**Table of minimum direct gaps for crystals that contain barium**

For 10 crystals that contain barium I have put together the minimum direct gaps below. None of these numbers are measured. They come from r2SCAN calculations run in the unnamed plane-wave code. Before these calculations, the structures were relaxed with PBEsol, which is a different method from the one used for the values here. The mean atomic mass column did not need any calculation, since it comes straight from the chemical formula.

<table>
<tr><th>crystal</th><th>mean atomic mass (u)</th><th>minimum direct gap (eV)</th></tr>
<tr><td>Ba3SrZr2Hf2O12 (I4mm)</td><td>61.6</td><td>3.955</td></tr>
<tr><td>Ba3AlAs3 (Cmce)</td><td>94.8</td><td>0.945</td></tr>
<tr><td>Ba2CaSn3O9 (Cmmm)</td><td>54.3</td><td>2.168</td></tr>
<tr><td>BaMn2As2 (I4/mmm)</td><td>79.4</td><td>0.500</td></tr>
<tr><td>BaCaZr2O6 (P4/mmm)</td><td>45.6</td><td>4.135</td></tr>
<tr><td>BaMn2Sb2 (I4/mmm)</td><td>98.1</td><td>0.516</td></tr>
<tr><td>Ba2CdAs2 (Cmc2_1)</td><td>107.4</td><td>0.873</td></tr>
<tr><td>Ba2SnPbO6 (I4/m)</td><td>69.7</td><td>0.836</td></tr>
<tr><td>Ba2LaTaO6 (C2/m)</td><td>69.1</td><td>4.301</td></tr>
<tr><td>BaSrZrHfO6 (P4_2/m)</td><td>59.1</td><td>4.279</td></tr>
</table>

On the whole, the minimum direct gap goes down as the mean atomic mass goes up: where the mean atomic mass is higher, the minimum direct gap is mostly smaller. Compare Ba2CdAs2 with BaMn2As2: the mean atomic mass is 107.4 u for Ba2CdAs2 and 79.4 u for BaMn2As2, so Ba2CdAs2 has the higher mean atomic mass. Even so, its minimum direct gap of 0.873 eV is larger than the 0.500 eV of BaMn2As2. Of the crystals in the table, Ba2LaTaO6 has the largest minimum direct gap (4.301 eV) and BaMn2As2 the smallest minimum direct gap (0.500 eV). Although Ba2SnPbO6 and Ba2LaTaO6 hardly differ in mean atomic mass (69.7 u, 69.1 u), they differ clearly in minimum direct gap (0.836 eV, 4.301 eV).